The table below gives elastic constant C12, mean nearest-neighbour distance, transverse speed of sound and Poisson's ratio for 14 crystals of three elements, calculated with MACE-MPA-0 using MACE 0.3.16.

\begin{tabular}{lrrrrr}
\hline
crystal & structure & C12 (GPa) & mean nearest-neighbour distance (Å) & transverse speed of sound (km/s) & Poisson's ratio \\
\hline
Ca4Te3Se & Pm-3m & 15.56 & 3.1510 & 2.54 & 0.22 \\
Hf2Ta3C5 & I4/mmm & 222.06 & 2.2410 & 4.07 & 0.23 \\
LuTaN2 & P6\_3/mmc & 213.37 & 2.2469 & 3.79 & 0.24 \\
TaNbC2 & P4/mmm & 288.10 & 2.2446 & 4.27 & 0.27 \\
GaBP2 & R3m & 54.45 & 2.0772 & 3.51 & 0.29 \\
KSbO2 & R-3m & 67.80 & 2.4963 & 2.65 & 0.30 \\
HfSnO3 & cubic perovskite & 91.58 & 2.2427 & 2.97 & 0.31 \\
Zn6TeS5 & P3m1 & 46.48 & 2.3761 & 2.45 & 0.31 \\
MgSnP & P4/nmm & 50.60 & 2.5730 & 2.36 & 0.32 \\
In2AsP & R3m & 44.24 & 2.6141 & 2.21 & 0.32 \\
ZrSnO3 & cubic perovskite & 95.64 & 2.2673 & 3.16 & 0.34 \\
ZrNbN & P3m1 & 100.58 & 2.2166 & 2.88 & 0.34 \\
AlInBi2 & R3m & 26.18 & 2.8234 & 1.28 & 0.36 \\
Al7Si7Ge2 & P3m1 & 45.63 & 2.4384 & 2.27 & 0.40 \\
\hline
\end{tabular}

Across the table, a higher elastic constant C12 tends to go with a smaller mean nearest-neighbour distance. Compare LuTaN2 with GaBP2. Although LuTaN2 has the higher elastic constant C12 (213.37 GPa, against 54.45 GPa), its mean nearest-neighbour distance of 2.2469 Å is larger than the 2.0772 Å of GaBP2. A further exception is TaNbC2. Its elastic constant C12 is higher than that of ZrNbN (288.10 GPa against 100.58 GPa), but its mean nearest-neighbour distance is larger (2.2446 Å against 2.2166 Å). The mean nearest-neighbour distance ranges from 2.0772 Å for GaBP2 to 3.1510 Å for Ca4Te3Se.